The values of formation energy, volume per atom and density shown here for 13 crystals of space group R3m come from PBEsol calculations carried out in VASP 6.6.1. No calculation is needed for the mean atomic mass, which is fixed by the chemical formula.

| crystal | formation energy (eV/atom) | mean atomic mass (u) | volume per atom (Å³) | density (g/cm³) |
|---|---|---|---|---|
| Re3WTe4S4 | −0.451 | 115.1 | 21.2 | 9.035 |
| GaIn6Sb7 | −0.073 | 115.1 | 33.8 | 5.655 |
| Cd5Te2Se3 | −0.471 | 105.4 | 30.6 | 5.729 |
| AlCdAuS4 | −0.374 | 66.4 | 20.8 | 5.295 |
| NbInO3 | −2.087 | 51.1 | 13.4 | 6.353 |
| Y4GaN5 | −1.282 | 49.5 | 16.6 | 4.958 |
| WSiSn2O8 | −1.836 | 48.1 | 26.6 | 3.000 |
| AlGa3AsN3 | −0.445 | 44.1 | 13.4 | 5.459 |
| Y2Sc2GaN5 | −1.553 | 40.7 | 12.1 | 5.615 |
| Y2Sc2AlN5 | −1.743 | 36.5 | 11.8 | 5.114 |
| CeB3C3 | −0.092 | 29.8 | 9.4 | 5.254 |
| Si5GeC2 | 0.307 | 29.6 | 14.4 | 3.428 |
| NaCoO2 | −1.367 | 28.5 | 9.4 | 5.028 |

Re3WTe4S4 has the highest density in the table, at 9.035 g/cm³, while WSiSn2O8 has the lowest density, at 3.000 g/cm³. Broadly speaking, crystals whose density is higher mostly have a higher mean atomic mass too. Comparing CeB3C3 and WSiSn2O8 shows an exception. The density is higher for CeB3C3 (5.254 g/cm³) than for WSiSn2O8 (3.000 g/cm³). The mean atomic mass, however, is lower for CeB3C3 (29.8 u) than for WSiSn2O8 (48.1 u). Density is mean atomic mass over volume per atom, so the larger volume per atom of WSiSn2O8 (26.6 Å³, compared with 9.4 Å³ for CeB3C3) outweighs its heavier atoms and makes it the less dense crystal. The density of GaIn6Sb7 and of Y2Sc2GaN5 is nearly identical, at 5.655 g/cm³ and 5.615 g/cm³, yet the mean atomic mass is 115.1 u for GaIn6Sb7 and 40.7 u for Y2Sc2GaN5.